**Films that contain phosphorus: calculated mean nearest-neighbour distance and minimum direct gap**

The following table summarizes calculated mean nearest-neighbour distance and minimum direct gap for 13 films that contain phosphorus. The calculations employed LDA as implemented in the unnamed code.

| crystal | crystal structure | film | mean nearest-neighbour distance (Å) | minimum direct gap (eV) |
|---|---|---|---|---|
| In3Sb2P(110) | – | 14 Å, P at the surface | 2.6695 | 0.28 |
| InP(10-10) | wurtzite | 14.2 Å | 2.4930 | 0.89 |
| Ga2SbP(110) | – | 9 Å, P at the surface | 2.4278 | 0.42 |
| Ga2In3As2P3(010) | Imm2 | 4.0 Å | 2.3925 | 1.24 |
| AlInP2(11-20) | R3m | 9.9 Å | 2.3915 | 1.26 |
| InCuPI(11-20) | R3m | 14.5 Å | 2.3517 | 0.80 |
| Ga2AsP(11-20) | R3m | 5.8 Å | 2.3443 | 0.45 |
| Al2Ga2As3P(11-20) | R3m | 3.9 Å | 2.3371 | 1.91 |
| Ga3AsP2(11-20) | P3m1 | 7.7 Å | 2.3279 | 1.42 |
| Al2GaP3(11-20) | P3m1 | 7.7 Å | 2.3152 | 1.43 |
| GaAlP2(11-20) | P3m1 | 9.6 Å | 2.3133 | 1.74 |
| Ga5AsP2N2(11-20) | R3m | 3.6 Å | 2.0233 | 2.19 |
| BP(11-20) | wurtzite | 7.9 Å | 1.8893 | 1.51 |

Of all entries, Ga5AsP2N2(11-20) shows the largest minimum direct gap, 2.19 eV, whereas the minimum direct gap of In3Sb2P(110), 0.28 eV, is the smallest. The mean nearest-neighbour distance generally runs counter to the minimum direct gap, being smaller in crystals whose minimum direct gap is larger. A counterexample is given by Ga2In3As2P3(010) and Ga2AsP(11-20). With a minimum direct gap of 1.24 eV, Ga2In3As2P3(010) exceeds Ga2AsP(11-20) (0.45 eV) in this respect, but its mean nearest-neighbour distance, 2.3925 Å, is larger than the 2.3443 Å found for Ga2AsP(11-20). A comparable exception arises for Al2Ga2As3P(11-20) and Al2GaP3(11-20). The larger minimum direct gap belongs to Al2Ga2As3P(11-20) (1.91 eV, compared with 1.43 eV for Al2GaP3(11-20)), but the mean nearest-neighbour distance of Al2Ga2As3P(11-20), 2.3371 Å, is larger than that of Al2GaP3(11-20), 2.3152 Å. For the 4 entries that contain aluminium, the mean minimum direct gap amounts to 1.58 eV, as against 1.02 eV for the rest.